Point defects in crystals that contain lanthanum: maximum shift of a host atom and defect formation energy

Calculations with PBE, carried out in the unnamed code, provide the maximum shift of a host atom and defect formation energy of the 15 point defects in crystals that contain lanthanum listed in the table below.

| crystal | crystal structure | defect | max. shift of a host atom (Å) | defect formation energy (eV) |
|---|---|---|---|---|
| LaY | R3m | La vacancy (site 1 of 3), cell of 23 atoms | 0.056 | 1.7 |
| La3Mg3Ga2Tl | P3 | Ga vacancy (next to 3 La and 6 Mg), cell of 26 atoms | 0.059 | 2.1 |
| La2O3 | P-3m1 | O vacancy (6-fold site), cell of 29 atoms | 0.069 | 6.1 |
| La2MgIn9 | P-3m1 | Mg-on-In antisite (next to 8 In, 3 La and 1 Mg), cell of 36 atoms | 0.091 | 0.2 |
| LaLuRh6B4 | P6/mmm | Rh vacancy, cell of 35 atoms | 0.139 | 2.7 |
| La4MgS6O | P6_3mc | S vacancy (3-fold site), cell of 23 atoms | 0.181 | 4.0 |
| LaPd2Ge2 | I4/mmm | La-on-Pd antisite, cell of 25 atoms | 0.315 | 1.5 |
| La2ZnNiSb4 | P-4m2 | Sb-on-Ni antisite, cell of 32 atoms | 0.317 | 2.2 |
| La4Ti3O12 | R-3 | Ti-on-La antisite (9-fold site), cell of 38 atoms | 0.372 | 3.3 |
| CaLaSn | P6_3/mmc | Ca vacancy, cell of 35 atoms | 0.387 | 0.8 |
| CsLaZnTe3 | Cmcm | La vacancy, cell of 35 atoms | 0.427 | 6.7 |
| LaMo6S8 | R-3 | La interstitial, cell of 31 atoms | 0.606 | 0.1 |
| NaSr2LaTi4O12 | P-42m | Ti-on-Sr antisite (20-fold site), cell of 40 atoms | 0.657 | 3.4 |
| LaSc2GaO6 | R3 | O interstitial, cell of 41 atoms | 0.795 | 1.2 |
| CaLaCu4Ge4 | C2/m | La interstitial, cell of 31 atoms | 4.249 | 1.7 |

There is no evident relation in this table between the maximum shift of a host atom of a crystal and its defect formation energy. The largest maximum shift of a host atom in the table belongs to the La interstitial in CaLaCu4Ge4, at 4.249 Å, while the smallest is that of the La vacancy in LaY, at 0.056 Å.